## Shear modulus, longitudinal speed of sound and mean nearest-neighbour distance of crystals of three elements

Let's look at 18 crystals of three elements. We use MACE 0.3.16 with MACE-MPA-0 to calculate their shear modulus, longitudinal speed of sound and mean nearest-neighbour distance, and the table sums them up.

```
crystal             shear modulus (GPa)  longitudinal speed of sound (km/s)  mean nearest-neighbour distance (Å)
LaMg2Ge2 (P-3m1)                  25.55                                 4.3                                2.849
Cr2Pd3Pt3 (Fmmm)                  90.48                                 4.8                                2.771
Au2SnBi (P-6m2)                   12.24                                 2.7                                2.878
BaSrAl8 (C2/m)                    28.15                                 5.4                                2.831
ScTaO4 (Pbcn)                    103.96                                 7.0                                1.982
AlGa2As3 (P3m1)                   34.05                                 5.0                                2.479
HfNbNi6 (P-6m2)                   88.04                                 5.6                                2.531
Sn2As2O7 (Fd-3m)                  72.86                                 6.5                                2.114
RbBiO2 (R-3m)                     34.43                                 4.0                                2.588
GaIn3S6 (R3)                      21.21                                 4.7                                2.513
Mg3Se2S (Cmc2_1)                  17.20                                 5.0                                2.518
Li2Mg3Au (P-3m1)                  24.71                                 4.2                                2.796
Y3Zn2Pd (P4/mmm)                  31.90                                 4.1                                3.063
GeSeS (I2_12_12_1)                12.93                                 3.2                                2.304
B5P4N (R3m)                       87.50                                 9.8                                1.839
TiCrC (R3m)                       54.58                                 6.4                                2.012
Al8As7P (Cm)                      36.20                                 6.2                                2.451
ScNbO4 (P2_1/c)                   92.36                                 8.0                                2.021
```

Y3Zn2Pd has the largest mean nearest-neighbour distance in the table, 3.063 Å, and B5P4N has the smallest, 1.839 Å. When the longitudinal speed of sound goes up, the mean nearest-neighbour distance mostly goes down. One exception shows up with BaSrAl8 and GeSeS: BaSrAl8 has the higher longitudinal speed of sound (5.4 km/s against 3.2 km/s), and still its mean nearest-neighbour distance is larger, 2.831 Å against 2.304 Å.